Summary of density of states near the Fermi level, change in volume per atom and distance to the site's neighbours across point defects in crystals that contain indium

Calculated density of states near the Fermi level, change in volume per atom and distance to the site's neighbours for 19 point defects in crystals that contain indium are tabulated here. Method: r2SCAN, program: unnamed code.

```
crystal,crystal structure,defect,DOS within 0.4 eV of the Fermi level (states/eV per atom),change in volume (%),mean distance to neighbours (Å)
Th3In5,Cmcm,"Hg-doped, cell of 32 atoms",0.503,-0.235,3.2640
Zr2InC,P6_3/mmc,"Ga-doped, cell of 32 atoms",0.303,-0.871,3.2424
BaIn9Ir2,P6/mmm,"Sn-doped, cell of 24 atoms",0.258,0.546,3.1902
Ti2In5,P4/mbm,"Mg-doped, cell of 28 atoms",0.660,0.059,3.0556
In2Ag,I4/mcm,25% Cd,0.364,2.406,3.0117
LaInCu2,Heusler,"Pd-doped, cell of 32 atoms",0.438,0.474,2.9918
Ti3In,P6_3/mmc,"Zr-doped, cell of 24 atoms",1.117,1.405,2.9894
In3Au2Sn,R-3m,8.33% Cd,0.318,1.326,2.9615
GaIn3Sb2As2,Pm,25% Sn,0.355,-0.312,2.8885
In2Au,antifluorite,6.25% Ag,0.325,-0.767,2.8766
In3Sb2P,P3m1,"Hg-doped, cell of 24 atoms",0.135,-0.606,2.7651
In2SbP,R3m,25% Cd,0.215,-1.942,2.7419
GaInSe3,R3c,25% Ge,0.137,1.128,2.6968
In2Pt,antifluorite,"Co-doped, cell of 24 atoms",0.427,-1.377,2.6661
Ga4In2Sb3P3,Pmm2,"Zn-doped, cell of 24 atoms",0.106,-1.059,2.5769
Hf3InN4,Pm-3m,"P-doped, cell of 32 atoms",0.258,3.453,2.4496
In2Ni3Se2,R-3m,"Te-doped, cell of 28 atoms",0.484,1.483,2.4215
Sc3InN,Pm-3m,"O-doped, cell of 40 atoms",0.493,-0.153,2.2513
Nb2InC,P6_3/mmc,"Ti-doped, cell of 32 atoms",0.423,-0.386,2.1379
```

This table shows no consistent relation between the density of states near the Fermi level and the distance to the site's neighbours. Hg-doped Th3In5 has the largest distance to the site's neighbours (3.2640 Å), Ti-doped Nb2InC the smallest (2.1379 Å).